### Transverse speed of sound, longitudinal speed of sound and lattice parameter b in crystals of space group P-1, calculated values

Listed below are 11 crystals of space group P-1 with their transverse speed of sound, longitudinal speed of sound and lattice parameter b, all calculated in UPET 0.3.1 with PET-MAD-S 1.6.

```
crystal     transverse speed of sound (km/s)  longitudinal speed of sound (km/s)  b (Å)
HfWSiGeO8                              4.333                                7.59   5.41
TaNbW2Si8                              4.241                                6.63   6.45
Zr3HfSi8                               4.071                                6.65   7.32
Hf2NbVN4                               3.541                                6.32   6.22
LuTa4AgO12                             2.531                                4.70   6.98
TiWMoSnS8                              2.498                                4.20   6.76
VCdBiO6                                2.459                                4.63   6.94
LuAgAs4O12                             2.313                                3.94   6.51
LuNb4AgO12                             2.125                                4.34   7.27
Sn2Sb2Te5                              1.748                                2.85   7.71
AlAgPt2F12                             1.748                                2.99   5.28
```

At 7.59 km/s, the longitudinal speed of sound of HfWSiGeO8 is the highest in the table. That of Sn2Sb2Te5, at 2.85 km/s, is the lowest. As a rule, the longitudinal speed of sound is higher where the transverse speed of sound is higher, with some exceptions.

TaNbW2Si8 has a higher transverse speed of sound than Zr3HfSi8 (4.241 km/s against 4.071 km/s). Its longitudinal speed of sound, at 6.63 km/s, is nevertheless lower than the 6.65 km/s of Zr3HfSi8. For the 3 crystals that contain silicon, the mean longitudinal speed of sound comes to 6.96 km/s. For the others it comes to 4.25 km/s.

The calculations do not establish that each of these crystals can be made, and some exist only on paper.